## Calculated minimum direct gaps for crystals that contain molybdenum

For 9 crystals that contain molybdenum, minimum direct gaps were calculated with LDA in GPAW 26.7.0, and the table gives the results. Structures come from an earlier relaxation with r2SCAN+rVV10. Mean atomic masses come from the formulas, not from the calculations.

```
crystal,minimum direct gap (eV),mean atomic mass (u)
Mo4Te7Se (Cm),0.90,113
MoCl6 (Im-3m),1.39,44
MoO3 (Pnma),2.72,36
MoTe2 (P6_3mc),0.99,117
Mo2Te3S (Cm),0.97,101
Mo4TeSe3S4 (Pm),1.15,73
Mo4Te4Se3S (Cm),0.98,97
Mo4Te7Se (P3m1),0.60,113
WMoTe4 (P-6m2),0.89,132
```

At the ends of the minimum direct gap range stand Mo4Te7Se (P3m1), with 0.60 eV, and MoO3, with 2.72 eV. A larger minimum direct gap tends to go with a lower mean atomic mass, with some exceptions. MoTe2 and Mo2Te3S go against this tendency. The minimum direct gap of MoTe2 is 0.99 eV and that of Mo2Te3S is 0.97 eV, but the mean atomic mass of MoTe2, 117 u, is higher than that of Mo2Te3S, 101 u.